## Data set: maximum atomic spin moment, density of states near the Fermi level and defect formation energy of point defects in crystals that contain nickel

This table lists the maximum atomic spin moment, density of states near the Fermi level and defect formation energy of 7 point defects in crystals that contain nickel. We calculate all values with PBE in VASP.

| crystal | crystal structure | defect | max. spin moment of an atom (μB) | DOS within 0.4 eV of the Fermi level (states/eV per atom) | defect formation energy (eV) |
|---|---|---|---|---|---|
| Fe3CoNi3Pt5 | P2/m | Ni vacancy (next to 1 Co, 4 Fe and 7 Pt), cell of 23 atoms | 3.2 | 0.890 | 1.519 |
| Fe3Co2Ni | Cmmm | Co vacancy, cell of 23 atoms | 2.8 | 0.919 | 1.440 |
| FeNiPt | Cm | Ni vacancy (next to 3 Fe, 3 Ni and 6 Pt), cell of 35 atoms | 3.0 | 1.004 | 1.434 |
| NiPt3 | Cu3Au type | Ni vacancy, cell of 31 atoms | 0.9 | 1.423 | 0.620 |
| Fe3CoNi8 | Cmmm | Co-on-Fe antisite (next to 2 Co and 10 Ni), cell of 24 atoms | 2.9 | 0.938 | 0.441 |
| CoNiPt | P3m1 | Co-on-Ni antisite, cell of 27 atoms | 1.9 | 1.189 | -0.040 |
| CoNiCu4 | R-3m | Cu-on-Ni antisite, cell of 24 atoms | 1.6 | 0.981 | -0.152 |

A higher density of states near the Fermi level generally goes with a smaller maximum atomic spin moment in this table. Compare the Ni vacancy in FeNiPt with the Co vacancy in Fe3Co2Ni: the Ni vacancy in FeNiPt has a higher density of states near the Fermi level (1.004 states/eV per atom against 0.919 states/eV per atom), and still its maximum atomic spin moment is larger (3.0 μB against 2.8 μB).

Averaged over the 4 crystals that contain iron, the density of states near the Fermi level comes to 0.938 states/eV per atom. The other crystals give a mean of 1.198 states/eV per atom. The density of states near the Fermi level ranges from 0.890 states/eV per atom for the Ni vacancy in Fe3CoNi3Pt5 to 1.423 states/eV per atom for the Ni vacancy in NiPt3.